The following data cover 7 films that contain cadmium. For each, the table gives the mean nearest-neighbour distance and surface energy, calculated with bond-order in LAMMPS.

| crystal | crystal structure | film | mean nearest-neighbour distance (Å) | surface energy (J/m²) |
|---|---|---|---|---|
| CdTe(110) | zinc blende | 11.5 Å | 2.801 | 0.572 |
| ZnCd4Te5(100) | Imm2 | 9.2 Å | 2.723 | 0.599 |
| ZnCd2Te3(100) | I-4m2 | 9.1 Å | 2.703 | 0.621 |
| Cd3Te2Se(010) | Imm2 | 20.2 Å | 2.684 | 0.594 |
| ZnCdTe2(110) | I-42d | 8.9 Å | 2.654 | 0.649 |
| Cd2TeSe(100) | Pmn2_1 | 8.9 Å | 2.652 | 0.643 |
| CdSe(11-20) | wurtzite | 8.6 Å | 2.606 | 0.743 |

The mean nearest-neighbour distance and the surface energy tend to run in opposite directions here. Where the mean nearest-neighbour distance is larger, the surface energy is mostly lower. ZnCd4Te5(100) and Cd3Te2Se(010) show an exception. The mean nearest-neighbour distance is larger for ZnCd4Te5(100) (2.723 Å, against 2.684 Å for Cd3Te2Se(010)), yet the surface energy of ZnCd4Te5(100) is higher: 0.599 J/m² against 0.594 J/m².